## Band gap and effective hole mass of crystals that contain zirconium

For 9 crystals that contain zirconium, the band gap and effective hole mass were calculated with WC. The program used was SIESTA 5.4.2. The table below shows the results. All structures had first been relaxed with PBEsol. The properties were then calculated with another method. Unlike the other columns, the mean atomic mass is fixed by the formula and needs no calculation.

| crystal | structure | mean atomic mass (u) | band gap (eV) | hole mass (mₑ) |
|---|---|---|---|---|
| ZrSiO4 | I4_1/amd | 31 | 4.568 | 2.3 |
| Zr2HfSiO8 | I-4 | 43 | 4.087 | 2.0 |
| ZrHf2TiO8 | P2/m | 52 | 2.280 | 1.9 |
| ZrTiPb2O6 | I4mm | 65 | 2.166 | 0.5 |
| PbZrO3 | P4mm | 69 | 2.100 | 0.6 |
| ZrPb3O5 | I4/mcm | 88 | 1.482 | 0.5 |
| Ba3ZrSn2O9 | P4/mmm | 59 | 1.344 | 1.5 |
| ZrHgS3 | R-3c | 78 | 0.672 | 0.5 |
| ZrSiC2 | P3m1 | 36 | 0.638 | 0.5 |

- The mean effective hole mass is 0.5 mₑ for the 3 crystals that contain lead and 1.4 mₑ for the crystals that do not.
- As a rule of thumb for this table, the larger the effective hole mass, the larger the band gap. Not every pair of crystals follows it.
- The tendency does not hold for Ba3ZrSn2O9 and ZrTiPb2O6. For Ba3ZrSn2O9, the effective hole mass is 1.5 mₑ and the band gap is 1.344 eV. For ZrTiPb2O6, they are 0.5 mₑ and 2.166 eV. So Ba3ZrSn2O9 has the larger effective hole mass but the smaller band gap.